### Crystals that contain fluorine: calculated band gaps

Using AM05 as implemented in Elk, we computed the band gaps of 8 crystals that contain fluorine. The table below summarizes these values. The calculations start from structures that had already been relaxed with PBEsol. The column for mean atomic mass is derived from each formula and does not depend on the calculations. The band gaps reported here come from AM05, which usually gives smaller values than measurement.

```
crystal          structure  band gap (eV)  mean atomic mass (u)
RbF              rock salt          5.842                    52
Ca4Cl5F3             P-43m          5.234                    33
AlTlF4              P4/mmm          4.259                    51
HfNF          half-Heusler          3.854                    70
CsCdF3    cubic perovskite          3.326                    60
Ag2F             CdI2 type          0.000                    78
Cu2ClF              P4/mmm          0.000                    45
Li2F             CdI2 type          0.000                    11
```

No clear connection between the band gap and the mean atomic mass emerges from these values.